Calculations with r2SCAN in VASP yield the maximum shift of a host atom and maximum gap near the Fermi level of 9 lithium interstitials, which the table collects.

```
crystal    crystal structure                             defect  max. shift of a host atom (Å)  max. gap near the Fermi level (eV)
MgZn3O4                Pm-3m  Li interstitial, cell of 33 atoms                          0.319                                1.83
SiGe                  P6_3mc  Li interstitial, cell of 33 atoms                          0.060                                0.50
BaTiSi3O9              P-6c2  Li interstitial, cell of 29 atoms                          0.291                                3.65
AlIn4As5                Imm2  Li interstitial, cell of 31 atoms                          0.091                                0.49
Al5InAs6                  Cm  Li interstitial, cell of 25 atoms                          0.099                                1.75
In3AsP2                 P3m1  Li interstitial, cell of 25 atoms                          0.083                                0.67
Li3AsO4               Pmn2_1  Li interstitial, cell of 33 atoms                          0.338                                4.86
Zr3TiO8                I-42m  Li interstitial, cell of 25 atoms                          0.198                                3.42
SiO2                P4_12_12  Li interstitial, cell of 25 atoms                          0.174                                6.02
```

With 0.338 Å, the Li interstitial in Li3AsO4 has the largest maximum shift of a host atom of all, while the maximum shift of a host atom of the Li interstitial in SiGe, 0.060 Å, is the smallest in the table. As a tendency, the maximum shift of a host atom is larger in those crystals whose maximum gap near the Fermi level is larger. The Li interstitial in SiO2 and the Li interstitial in MgZn3O4 depart from this pattern. The maximum gap near the Fermi level is larger for the Li interstitial in SiO2 (6.02 eV) than for the Li interstitial in MgZn3O4 (1.83 eV), yet the maximum shift of a host atom of the Li interstitial in SiO2, at 0.174 Å, is smaller than the 0.319 Å found for the Li interstitial in MgZn3O4.